Here I collect 8 films that contain magnesium and give their minimum direct gap and electron affinity, each calculated with PBE using CP2K 2026.2. All structures come from an earlier relaxation with PBEsol.

```
crystal	crystal structure	film	minimum direct gap (eV)	electron affinity (eV)
Mg2P2O7(110)	C2/m	15.0 Å	5.0	2.34
SrMgS2(001)	–	10 Å, Sr at the surface	2.2	2.53
Mg4ZnO5(110)	I4/m	9.4 Å	2.8	2.39
CaMgO4(001)	P2_1/c	5.2 Å	3.3	1.30
MgZn3Hg2O6(100)	C2	15.2 Å	0.5	5.34
MgSe(11-20)	wurtzite	8.4 Å	2.8	3.76
Mg5Zn2O7(110)	–	10 Å, Zn at the surface	1.3	4.59
Mg2OsH6(111)	Fm-3m	15.3 Å	3.3	1.97
```

I find the largest electron affinity for MgZn3Hg2O6(100), 5.34 eV, and the smallest for CaMgO4(001), 1.30 eV. A larger minimum direct gap usually goes with a smaller electron affinity here. The tendency does not hold for Mg2P2O7(110) and CaMgO4(001). The minimum direct gap of Mg2P2O7(110) is 5.0 eV and that of CaMgO4(001) is 3.3 eV, but the electron affinity of Mg2P2O7(110), 2.34 eV, is larger than the 1.30 eV of CaMgO4(001).